The table gives calculated work function and surface energy for 15 films with (11-20) faces. The calculations were done in SIESTA at the LDA level.

```
crystal          crystal structure    film  work function (eV)  surface energy (J/m²)
MgTiB4(11-20)               P6/mmm   6.0 Å                 4.5                    3.9
NbVC(11-20)                   P3m1   6.1 Å                 3.3                    3.7
HfTiN2(11-20)                P-6m2   7.5 Å                 3.5                    3.4
ZrTiN2(11-20)                 R-3m   9.3 Å                 2.8                    3.1
MoN(11-20)                P6_3/mmc   5.6 Å                 4.2                    3.0
CoCu(11-20)                WC type   8.6 Å                 4.6                    2.9
Ti(11-20)                      hcp   7.2 Å                 2.7                    2.4
AuPt(11-20)                WC type  12.5 Å                 5.3                    2.1
InAgAu(11-20)                  R3m   4.7 Å                 4.7                    1.2
NiPtTe2(11-20)                 R3m   7.8 Å                 4.9                    1.0
Mg(11-20)                     R-3m   9.6 Å                 3.1                    0.9
NiS(11-20)               NiAs type   6.8 Å                 5.3                    0.9
InAg(11-20)                WC type   7.9 Å                 4.2                    0.7
NaTiAsCl(11-20)                R3m   5.2 Å                 3.8                    0.6
GeSnSb2(11-20)                 R3m   4.8 Å                 4.3                    0.4
```

The 5 crystals that contain titanium have a mean work function of 3.5 eV, compared with 4.4 eV for the others. For these crystals, the work function does not follow the surface energy in any obvious way.